## Computed change in volume per atom, density of states near the Fermi level and distance to the site's neighbours in point defects in crystals that contain ruthenium

This table summarizes calculated values of change in volume per atom, density of states near the Fermi level and distance to the site's neighbours for 9 point defects in crystals that contain ruthenium. Each value comes from PBEsol, as implemented in the unnamed code.

```
crystal       crystal structure                      defect  change in volume (%)  DOS within 0.4 eV of the Fermi level (states/eV per atom)  mean distance to neighbours (Å)
RuO2                   P4_2/mnm  Ge-doped, cell of 24 atoms                −0.737                                                        0.7                             1.92
CoNiRu2                    Pmmm                    6.25% Fe                −0.611                                                        1.3                             2.54
Al3Rh2Ru                 P4/mmm  Zn-doped, cell of 24 atoms                −0.031                                                        0.4                             2.58
Al6Cu3IrRu4                Amm2                    8.33% Ga                 0.126                                                        0.5                             2.75
Co3Ru2Si5                P4/mmm  Ni-doped, cell of 40 atoms                 0.236                                                        0.5                             2.58
SrRuO3                     Cmcm                     5.56% N                 0.528                                                        0.6                             1.84
AlRu                  CsCl type  Mg-doped, cell of 64 atoms                 0.673                                                        0.7                             2.70
Mg3Sc2Ru                 P4/mmm  Ca-doped, cell of 54 atoms                 1.282                                                        0.5                             3.24
Al7Co2Cu2Ru4                 Cm                      25% Mo                 1.509                                                        0.6                             2.79
```

On the whole, the distance to the site's neighbours is larger where the change in volume per atom is larger, although the trend is not strict. Among the departures from this tendency is SrRuO3 with 5.56% N. Its change in volume per atom of 0.528 % exceeds the −0.031 % of Zn-doped Al3Rh2Ru, whereas its distance to the site's neighbours (1.84 Å) is smaller than the 2.58 Å found for Zn-doped Al3Rh2Ru. The change in volume per atom ranges from −0.737 % for Ge-doped RuO2 to 1.509 % for Al7Co2Cu2Ru4 with 25% Mo.